# Computed mean nearest-neighbour distance, energy above the bulk and layer spacing for sheets that contain selenium

This table holds mean nearest-neighbour distance, energy above the bulk and layer spacing for 17 sheets that contain selenium, all calculated in VASP at the PBE+D3(BJ) level.

| crystal | form | mean nearest-neighbour distance (Å) | energy above the bulk (J/m²) | layer spacing (Å) |
|---|---|---|---|---|
| Sc4Te3Se3 | 2 layers | 2.71 | 0.42 | 9.6299 |
| HfTeSe | 3 layers | 2.73 | 0.48 | 6.3882 |
| GaIn3Se3S | 2 layers | 2.54 | 0.30 | 8.1979 |
| BiSbSe3 | 3 layers | 2.86 | 0.42 | 9.4614 |
| HfSn2Se5S | 2 layers | 2.64 | 0.36 | 6.0784 |
| ScInSe3 | 3 layers | 2.60 | 0.56 | 9.6478 |
| Ta2PdSe6 | 2 layers | 2.53 | 0.56 | 6.0948 |
| ZrHfSe4 | 3 layers | 2.67 | 0.46 | 6.0713 |
| GaTlSeS | 2 layers | 2.54 | 0.34 | 8.0171 |
| W2MoSeS5 | 2 layers | 2.42 | 0.57 | 6.1207 |
| AgBiP2Se6 | 2 layers | 2.34 | 0.37 | 6.5872 |
| GeSn2Se6 | 2 layers | 2.62 | 0.36 | 6.0041 |
| NbW3Se3S5 | 2 layers | 2.45 | 0.63 | 6.0962 |
| Ga2In4Se5S | 2 layers | 2.53 | 0.32 | 8.1791 |
| Cu2TeSe2S2 | 2 layers | 2.37 | 0.36 | 5.4514 |
| W2MoSe2S4 | 2 layers | 2.43 | 0.58 | 6.1668 |
| Hf4Te3Se4S | 2 layers | 2.67 | 0.44 | 6.3829 |

Of all entries, NbW3Se3S5 shows the highest energy above the bulk (0.63 J/m²) and GaIn3Se3S the lowest (0.30 J/m²). Energy above the bulk and layer spacing show no clear relation in this table. For the 3 crystals that contain tungsten, the mean energy above the bulk comes to 0.59 J/m². The other crystals give 0.41 J/m².